Maximum atomic spin moment and maximum gap near the Fermi level, computed for lutetium vacancies

The following table gives maximum atomic spin moment and maximum gap near the Fermi level for 6 lutetium vacancies, as calculated by VASP 6.6.1 at the PBE level.

<table>
<tr><th>crystal</th><th>crystal structure</th><th>defect</th><th>max. spin moment of an atom (μB)</th><th>max. gap near the Fermi level (eV)</th></tr>
<tr><td>RbLuSO</td><td>R3m</td><td>Lu vacancy, cell of 27 atoms</td><td>0.211</td><td>2.308</td></tr>
<tr><td>Lu2TaNbO8</td><td>P2</td><td>Lu vacancy (site 1 of 2), cell of 23 atoms</td><td>0.428</td><td>3.033</td></tr>
<tr><td>RbLuO2</td><td>R-3m</td><td>Lu vacancy, cell of 27 atoms</td><td>0.240</td><td>3.636</td></tr>
<tr><td>LuAlO3</td><td>Cm</td><td>Lu vacancy (7-fold site), cell of 29 atoms</td><td>0.361</td><td>4.159</td></tr>
<tr><td>LuAl3O6</td><td>R3</td><td>Lu vacancy, cell of 39 atoms</td><td>0.396</td><td>4.601</td></tr>
<tr><td>LuYAl2O6</td><td>Imm2</td><td>Lu vacancy, cell of 39 atoms</td><td>0.470</td><td>4.690</td></tr>
</table>

Crystals with a larger maximum atomic spin moment tend to have a larger maximum gap near the Fermi level. The Lu vacancy in Lu2TaNbO8 and the Lu vacancy in LuAlO3 do not follow this tendency. The maximum atomic spin moment of the Lu vacancy in Lu2TaNbO8 is larger (0.428 μB vs. 0.361 μB), yet its maximum gap near the Fermi level is smaller than that of the Lu vacancy in LuAlO3 (3.033 eV vs. 4.159 eV). The 3 crystals that contain aluminium have a mean maximum atomic spin moment of 0.409 μB. For the others, the mean is 0.293 μB.